# Mean nearest-neighbour distance and density across crystals of space group Pmm2 that contain oxygen

Here are 16 crystals of space group Pmm2 that contain oxygen. We calculated their mean nearest-neighbour distance and density with MACE-MPA-0, using MACE 0.3.16. The mean atomic mass is here for reference. It's fixed by the formula, not computed.

| crystal | mean nearest-neighbour distance (Å) | mean atomic mass (u) | density (g/cm³) |
|---|---|---|---|
| ZrHfPb2O6 | 2.154 | 78 | 8.705 |
| HfSi2Ge2Sn3O16 | 1.876 | 41 | 6.443 |
| Ba2NbBiO6 | 2.157 | 67 | 6.126 |
| Ba3SrSn4O12 | 2.215 | 58 | 6.706 |
| BaCaZr2O6 | 2.187 | 46 | 5.000 |
| ScCuSn2O6 | 2.055 | 44 | 5.788 |
| YScO3 | 2.162 | 36 | 4.186 |
| Zr2HfSiO8 | 1.984 | 43 | 6.436 |
| Ca2Zn2SO3 | 2.228 | 36 | 4.212 |
| HfNbPb2O6 | 2.124 | 78 | 8.976 |
| Hf2TaGeO8 | 2.000 | 62 | 9.273 |
| RuSnPb2O6 | 2.134 | 73 | 8.849 |
| TiSi2Ge4SnO16 | 1.855 | 32 | 5.471 |
| Hf3Si2Ge2SnO16 | 1.875 | 46 | 7.207 |
| LiAgGeO3 | 1.875 | 39 | 4.722 |
| Na2HgGeO4 | 2.130 | 48 | 6.360 |

Now compare the density with the mean atomic mass. A higher density mostly comes with a higher mean atomic mass. Here's an exception. The density of Hf3Si2Ge2SnO16, 7.207 g/cm³, is higher than the 6.126 g/cm³ of Ba2NbBiO6. Even so, the mean atomic mass of Hf3Si2Ge2SnO16 is lower: 46 u, where Ba2NbBiO6 has 67 u.

Here is the reason Ba2NbBiO6 loses to Hf3Si2Ge2SnO16 in density. Its atoms spread out more, 18.23 Å³ versus 10.67 Å³ per atom. The atoms are heavier, yes. But the volume term wins. Which crystal has the highest density? That's Hf2TaGeO8, at 9.273 g/cm³. The lowest belongs to YScO3, at 4.186 g/cm³. There are 3 crystals here that contain lead. On average their density is 8.843 g/cm³, against 5.995 g/cm³ for the remaining ones.